For 9 films with (001) faces we calculated the work function, mean nearest-neighbour distance and density of states near the Fermi level with PBEsol, using VASP 6.6.1, and the results are collected in the following table.

<table>
<tr><th>crystal</th><th>crystal structure</th><th>film</th><th>work function (eV)</th><th>mean nearest-neighbour distance (Å)</th><th>DOS within 0.2 eV of the Fermi level (states/eV per atom)</th></tr>
<tr><td>Zr2Hf3C5(001)</td><td>–</td><td>12 Å, Zr at the surface</td><td>4.042</td><td>2.27</td><td>0.16</td></tr>
<tr><td>Nb(001)</td><td>bcc</td><td>4.9 Å</td><td>3.746</td><td>2.72</td><td>0.92</td></tr>
<tr><td>Ta(001)</td><td>bcc</td><td>14.8 Å</td><td>3.895</td><td>2.79</td><td>0.97</td></tr>
<tr><td>MnAu2(001)</td><td>I4/mmm</td><td>4.3 Å</td><td>4.854</td><td>2.76</td><td>0.42</td></tr>
<tr><td>PdSi(001)</td><td>Pnma</td><td>9.2 Å</td><td>4.742</td><td>2.42</td><td>0.45</td></tr>
<tr><td>TiTaC2(001)</td><td>–</td><td>9 Å, Ti at the surface</td><td>4.131</td><td>2.12</td><td>0.27</td></tr>
<tr><td>Ni3Sn2Bi2(001)</td><td>C2/m</td><td>15.6 Å</td><td>4.230</td><td>2.59</td><td>0.52</td></tr>
<tr><td>Ir3Ge2Pb(001)</td><td>–</td><td>9 Å, Pb at the surface</td><td>4.289</td><td>2.49</td><td>0.59</td></tr>
<tr><td>Ru(001)</td><td>fcc</td><td>15.1 Å</td><td>5.021</td><td>2.60</td><td>1.31</td></tr>
</table>

Crystals with a higher density of states near the Fermi level mostly have a larger mean nearest-neighbour distance as well. Not every pair fits. Ir3Ge2Pb(001) has a density of states near the Fermi level of 0.59 states/eV per atom and MnAu2(001) one of 0.42 states/eV per atom, so the density of states near the Fermi level of Ir3Ge2Pb(001) is higher, but the mean nearest-neighbour distance of Ir3Ge2Pb(001) is smaller: 2.49 Å, compared with 2.76 Å for MnAu2(001).